This table collects calculated densities of states near the Fermi level for 11 crystals of space group P3m1 that contain selenium. The method throughout is PBE, and the program is GPAW. The crystal structures were relaxed beforehand with rev-vdW-DF2, a different method from the one used for the values here. The mean atomic mass listed here follows from the formula alone and is not an output of the calculations.

| crystal | DOS within 0.2 eV of the Fermi level (states/eV per atom) | mean atomic mass (u) |
|---|---|---|
| ReWTe3Se | 0.542 | 138.6 |
| TaWTe2Se2 | 0.520 | 129.7 |
| Sn2Te3Se | 0.556 | 116.5 |
| NbWTe2Se2 | 0.559 | 115.0 |
| HfMoTeSe3 | 0.348 | 106.5 |
| Ge2BiSbSe5 | 0.123 | 96.8 |
| TaMoSe3S | 0.435 | 91.0 |
| ZrWSe2S2 | 0.324 | 82.9 |
| TiWSe2S2 | 0.311 | 75.6 |
| Ge3Se5S | 0.239 | 71.6 |
| Ti3Se5S | 0.286 | 63.4 |

Among these crystals the density of states near the Fermi level is highest for NbWTe2Se2 and lowest for Ge2BiSbSe5, with values of 0.559 states/eV per atom and 0.123 states/eV per atom. Broadly, the mean atomic mass follows the density of states near the Fermi level: a higher density of states near the Fermi level mostly goes with a higher mean atomic mass. One exception is TiWSe2S2. Its density of states near the Fermi level is higher than that of Ge2BiSbSe5 (0.311 states/eV per atom against 0.123 states/eV per atom), yet its mean atomic mass is lower (75.6 u against 96.8 u). Averaged over the 5 crystals that contain tellurium, the density of states near the Fermi level is 0.505 states/eV per atom, compared with 0.286 states/eV per atom for the rest.